# Calculated effective electron masses for crystals that contain nitrogen

For 8 crystals that contain nitrogen, I give the effective electron masses below. These are calculated values, obtained with optB88-vdW as implemented in SIESTA. The mean atomic mass needs no calculation. It is fixed by the formula.

| crystal | mean atomic mass (u) | electron mass (mₑ) |
|---|---|---|
| YGaIn2N4 (Pm) | 55.54 | 0.115 |
| AlIn3N4 (Cm) | 53.43 | 0.059 |
| Zn2InPN4 (I-4) | 41.57 | 0.230 |
| Mg2GeSnN4 (Pc) | 37.00 | 0.189 |
| Sc2AlInN4 (Cmmm) | 35.97 | 0.271 |
| ScGaN2 (R-3m) | 35.67 | 0.530 |
| Sc3AlN4 (Imm2) | 27.23 | 0.477 |
| BN (P6_3/mmc) | 12.41 | 0.502 |

Of all entries, ScGaN2 shows the largest effective electron mass, 0.530 mₑ. At the other end is AlIn3N4, with 0.059 mₑ. Where the mean atomic mass is higher, the effective electron mass is usually smaller. YGaIn2N4 and AlIn3N4 do not fit the tendency. With 55.54 u against 53.43 u, YGaIn2N4 has the higher mean atomic mass, while its effective electron mass of 0.115 mₑ is larger than the 0.059 mₑ of AlIn3N4. Sc2AlInN4 and ScGaN2 share almost the same mean atomic mass, at 35.97 u and 35.67 u, but their effective electron mass differs, 0.271 mₑ for Sc2AlInN4 and 0.530 mₑ for ScGaN2.